## Volume per atom and density of crystals of space group P-3m1 that contain molybdenum

This table holds volume per atom and density for 10 crystals of space group P-3m1 that contain molybdenum. The values come from SevenNet-l3i5 calculations run in SevenNet. Unlike the other columns, the mean atomic mass comes from the formula and was not calculated.

```
crystal      volume per atom (Å³)  mean atomic mass (u)  density (g/cm³)
Hf3Mo3Si2C4                  13.2                    77             9.69
TiV2MoN4                      9.5                    38             6.58
Al2Mo4CN                     13.3                    58             7.26
VMoN2                         9.5                    44             7.66
Zr3Mo3Si2C4                  13.5                    55             6.84
RuMo                         15.2                    99            10.74
Ti3Mo3Si2C4                  12.1                    45             6.15
Ru5Mo                        14.3                   100            11.62
MgMnMo2N4                     9.8                    41             6.91
PtMo                         16.0                   146            15.15
```

There is a tendency for the volume per atom to be larger in crystals whose mean atomic mass is higher. The tendency does not hold for Hf3Mo3Si2C4 and Zr3Mo3Si2C4. The mean atomic mass of Hf3Mo3Si2C4 is higher, at 77 u against 55 u, but its volume per atom is smaller: 13.2 Å³ against 13.5 Å³. Of the crystals in the table, 4 contain nitrogen. Their mean volume per atom is 10.5 Å³, and that of the others is 14.1 Å³. Replacing one element by its heavier group neighbours, as in Ti3Mo3Si2C4 12.1 Å³, Zr3Mo3Si2C4 13.5 Å³, Hf3Mo3Si2C4 13.2 Å³, moves the volume per atom in both directions.

Calculations like these leave open whether every crystal can be made, and a few of them exist only on paper.